Calculated density of states near the Fermi level, lattice parameter a and density for crystals of space group P-6m2

The following 7 crystals of space group P-6m2 were calculated with TM. The program was VASP. The table shows their density of states near the Fermi level, lattice parameter a and density. The mean atomic mass is not a result of the calculations. It follows directly from the formula.

```
crystal,DOS within 0.2 eV of the Fermi level (states/eV per atom),a (Å),density (g/cm³),mean atomic mass (u)
Cr3W2N5,0.8,2.7830,10.940,59.37
VMoN2,0.5,2.8086,7.769,43.73
W2Mo3N5,0.6,2.8531,11.841,72.56
WMoN2,0.5,2.8575,12.539,76.95
TaMoN2,0.5,2.9042,12.096,76.23
NbMoN2,0.5,2.9063,8.616,54.22
Zr3W2N5,0.3,2.9760,10.423,71.14
```

Crystals with a higher density tend to have a higher mean atomic mass as well. The rule is not strict. Not every pair follows this. Cr3W2N5 has a density of 10.940 g/cm³, and Zr3W2N5 one of 10.423 g/cm³. The mean atomic mass of Cr3W2N5 is lower, however, at 59.37 u compared with 71.14 u.

For Zr3W2N5, the volume per atom is 11.3 Å³. For Cr3W2N5, it is 9.0 Å³. This difference outweighs the heavier atoms of Zr3W2N5. As a result, Zr3W2N5 is the less dense crystal. Among these crystals, the density of WMoN2 is highest, namely 12.539 g/cm³. That of VMoN2 is lowest, namely 7.769 g/cm³. In the series VMoN2 7.769 g/cm³, NbMoN2 8.616 g/cm³, TaMoN2 12.096 g/cm³, one element is replaced by the next one down its group. With each step, the density increases.